# Exercise on films that contain tantalum: electron affinity, mean nearest-neighbour distance and minimum direct gap

Using Quantum ESPRESSO 7.5 at the PBEsol level, we computed the electron affinity, mean nearest-neighbour distance and minimum direct gap of 8 films that contain tantalum. The table collects these results.

| crystal | crystal structure | film | electron affinity (eV) | mean nearest-neighbour distance (Å) | minimum direct gap (eV) |
|---|---|---|---|---|---|
| Ba2TaBiO6(010) | C2/m | 6.0 Å | 2.4 | 2.1005 | 2.98 |
| ScTaO4(001) | C2/m | 13.0 Å | 3.2 | 1.9301 | 3.74 |
| TaNbO5(100) | Pmn2_1 | 5.8 Å | 3.9 | 1.8649 | 2.55 |
| TaInO4(001) | P2/c | 5.2 Å | 4.1 | 1.9088 | 2.80 |
| Ta2ZnO6(001) | P4_2/mnm | 13.7 Å | 4.8 | 1.9165 | 2.49 |
| Ta3P3S2O13(100) | – | 10 Å, S at the surface | 4.8 | 1.6848 | 1.46 |
| TaVO5(010) | P2_1/m | 5.6 Å | 4.8 | 1.7736 | 2.26 |
| TaPO5(100) | – | 10 Å, O at the surface | 5.0 | 1.6284 | 2.71 |

In most cases, the crystal with the larger electron affinity has the smaller minimum direct gap. TaPO5(100) and Ta2ZnO6(001) go against this. The electron affinity is larger for TaPO5(100) (5.0 eV) than for Ta2ZnO6(001) (4.8 eV), whereas the minimum direct gap of TaPO5(100), 2.71 eV, is larger than that of Ta2ZnO6(001), 2.49 eV. The minimum direct gap is largest for ScTaO4(001), at 3.74 eV, and smallest for Ta3P3S2O13(100), at 1.46 eV.